## Crystals that contain tin compared by density and bulk modulus

We calculate the density and bulk modulus of 12 crystals that contain tin with PBE+D3(BJ) in CP2K 2026.2 and collect the values in the table below.

```
crystal   structure  density (g/cm³)  bulk modulus (GPa)
SnSe2         Fd-3m             5.67                  36
Sn2SeS3        P3m1             4.91                  38
SnS2          Fd-3m             4.30                  42
SrSn3    Cu3Au type             6.50                  44
CdSnAsP         R3m             5.13                  52
Sn2P       I4_1/amd             6.32                  63
GeSn2C        P-4m2             6.00                  69
SnAs      rock salt             6.74                  70
Sn4AsP3       Pm-3m             6.04                  77
SnC        wurtzite             6.65                 122
ZnSnO3          R32             6.51                 151
SnO2         rutile             6.62                 164
```

A higher density tends to go with a higher bulk modulus. SrSn3 breaks the pattern relative to GeSn2C. Its density is higher (6.50 g/cm³ against 6.00 g/cm³), and still its bulk modulus is lower (44 GPa against 69 GPa). A further counterexample comes from SnAs and ZnSnO3. The density of SnAs (6.74 g/cm³) exceeds that of ZnSnO3 (6.51 g/cm³), yet SnAs has a bulk modulus of 70 GPa, which is lower than the 151 GPa of ZnSnO3. Nearly equal densities, 6.50 g/cm³ for SrSn3 and 6.51 g/cm³ for ZnSnO3, come with bulk moduli that differ clearly, 44 GPa and 151 GPa.